Calculated minimum direct gap, ionisation energy and electron affinity for 7 films with (110) faces (RPBE, VASP). Before these runs the structures were relaxed with a different method, PBE.

| crystal | crystal structure | film | minimum direct gap (eV) | ionisation energy (eV) | electron affinity (eV) |
|---|---|---|---|---|---|
| SiO2(110) | rutile | 12.0 Å | 3.8 | 7.85 | 4.03 |
| BeSiN2(110) | I-42d | 5.8 Å | 3.1 | 6.11 | 3.12 |
| TiSiO4(110) | I4_1md | 6.6 Å | 2.1 | 7.57 | 5.48 |
| CdTe(110) | zinc blende | 7.0 Å | 1.6 | 5.21 | 3.65 |
| InN(110) | zinc blende | 3.6 Å | 1.2 | 5.29 | 4.12 |
| InBi(110) | zinc blende | 4.8 Å | 1.1 | 4.31 | 3.53 |
| ScN(110) | rock salt | 9.6 Å | 0.9 | 3.25 | 2.72 |

In crystals whose minimum direct gap is larger, the ionisation energy is mostly higher. Against the trend, BeSiN2(110) has an ionisation energy of 6.11 eV, lower than the 7.57 eV of TiSiO4(110), even though its minimum direct gap of 3.1 eV is larger than the 2.1 eV of TiSiO4(110).